## Calculated band gap and ionisation energy of films with (100) faces that contain bromine

In GPAW 26.7.0, with HSE06@PBE, the band gap and ionisation energy were calculated for 7 films with (100) faces that contain bromine, and the table reports the results. Relaxation of the crystal structures had been done beforehand with PBEsol.

| crystal | crystal structure | film | band gap (eV) | ionisation energy (eV) |
|---|---|---|---|---|
| Mg3H2Br2Cl2(100) | – | 7 Å, Br at the surface | 5.364 | 8.087 |
| SrBrF(100) | P4/nmm | 4.2 Å | 5.928 | 7.906 |
| Na5Br2Cl3(100) | C2/m | 13.6 Å | 5.633 | 7.322 |
| CsSrBr3(100) | Pnma | 4.2 Å | 4.875 | 6.974 |
| LiAlBr4(100) | Cmmm | 16.8 Å | 1.986 | 6.962 |
| PbBrF(100) | P4/nmm | 10.4 Å | 3.760 | 6.755 |
| In2PBr(100) | Pmn2_1 | 8.3 Å | 0.992 | 5.216 |

The highest ionisation energy in the table belongs to Mg3H2Br2Cl2(100) (8.087 eV), the lowest to In2PBr(100) (5.216 eV). In general, a higher ionisation energy goes with a larger band gap in this table. With an ionisation energy of 8.087 eV, Mg3H2Br2Cl2(100) exceeds SrBrF(100) (7.906 eV) in this respect, yet the band gap of Mg3H2Br2Cl2(100), 5.364 eV, is smaller than that of SrBrF(100), 5.928 eV. With an ionisation energy of 6.974 eV for CsSrBr3(100) and 6.962 eV for LiAlBr4(100), the two are almost alike in this respect, while their band gaps of 4.875 eV and 1.986 eV differ clearly.